## Crystals that contain arsenic: density, onset of strong absorption, reflectance at 589 nm and mean nearest-neighbour distance

Given below are density, onset of strong absorption, reflectance at 589 nm and mean nearest-neighbour distance of 9 crystals that contain arsenic, as calculated with PBEsol using GPAW 26.7.0.

| crystal | structure | density (g/cm³) | onset of absorption above 10 per μm (eV) | reflectance at 589 nm (%) | mean nearest-neighbour distance (Å) |
|---|---|---|---|---|---|
| MgSiAs2 | I-42d | 3.6 | 2.153 | 40 | 2.426 |
| Al2AsN | Cm | 3.8 | 2.533 | 32 | 2.047 |
| BAs | zinc blende | 5.2 | 3.345 | 30 | 2.068 |
| CuSiAsS | R3m | 4.4 | 1.600 | 36 | 2.221 |
| Mg2ZnAs2 | P3m1 | 4.4 | 1.774 | 44 | 2.608 |
| B2AsP | P-4m2 | 4.2 | 3.411 | 30 | 1.995 |
| Mg2SiSnAs4 | I-4 | 4.0 | 1.812 | 43 | 2.457 |
| BaSrAs2O6 | Cm | 5.4 | 1.872 | 27 | 1.955 |
| Mg4ZnHgAs4 | P3m1 | 5.3 | 1.381 | 45 | 2.668 |

A tendency is seen: as the onset of strong absorption rises, the reflectance at 589 nm mostly falls. The trend is not followed by Al2AsN and BaSrAs2O6. The onset of strong absorption of Al2AsN is higher (2.533 eV, against 1.872 eV for BaSrAs2O6), while the reflectance at 589 nm of Al2AsN, at 32 %, is higher than the 27 % of BaSrAs2O6. The mean onset of strong absorption is 1.780 eV for the 4 crystals that contain magnesium and 2.552 eV for all others. The onset of strong absorption ranges from 1.381 eV for Mg4ZnHgAs4 to 3.411 eV for B2AsP.